Electron affinity, ionisation energy and band gap of films that contain sulfur

The table lists the electron affinity, ionisation energy and band gap of 14 films that contain sulfur. All values were calculated with PBE in GPAW 26.7.0. Structural relaxation was done separately, with PBEsol.

| crystal | crystal structure | film | electron affinity (eV) | ionisation energy (eV) | band gap (eV) |
|---|---|---|---|---|---|
| ZrTiS4(010) | P2_1/m | 5.5 Å | 5.6 | 6.12 | 0.514 |
| BaPbS2(11-20) | R-3m | 6.5 Å | 2.9 | 3.50 | 0.568 |
| PbS(110) | rock salt | 16.7 Å | 3.5 | 4.31 | 0.841 |
| NaBiS2(010) | Fdd2 | 5.8 Å | 3.9 | 4.90 | 1.024 |
| ScCuS2(11-20) | P3m1 | 7.4 Å | 3.6 | 4.99 | 1.406 |
| MgHg2SeS2(11-20) | P3m1 | 6.3 Å | 4.2 | 5.60 | 1.413 |
| ZnSiS3(010) | Cc | 5.6 Å | 4.5 | 6.14 | 1.690 |
| Pb2SeS(11-20) | P3m1 | 5.0 Å | 2.6 | 4.28 | 1.728 |
| CdS(11-20) | wurtzite | 8.2 Å | 4.2 | 6.11 | 1.912 |
| BiSI(010) | Pnma | 8.3 Å | 3.8 | 5.73 | 1.915 |
| MgCd3Se2S2(010) | Cm | 6.3 Å | 3.9 | 5.84 | 1.971 |
| BaHfS3(11-20) | P3m1 | 6.7 Å | 3.3 | 5.41 | 2.064 |
| ZnS(10-10) | wurtzite | 6.6 Å | 3.5 | 5.95 | 2.429 |
| LiZnPS4(100) | I-4 | 11.4 Å | 3.4 | 6.06 | 2.653 |

A trend links the two properties. When the ionisation energy is higher, the electron affinity is usually larger as well. Compare LiZnPS4(100) with NaBiS2(010). The ionisation energy of LiZnPS4(100) is higher, at 6.06 eV against 4.90 eV. But its electron affinity is smaller, at 3.4 eV against 3.9 eV. With similar ionisation energies of 6.12 eV and 6.06 eV, ZrTiS4(010) and LiZnPS4(100) still differ in electron affinity, at 5.6 eV and 3.4 eV.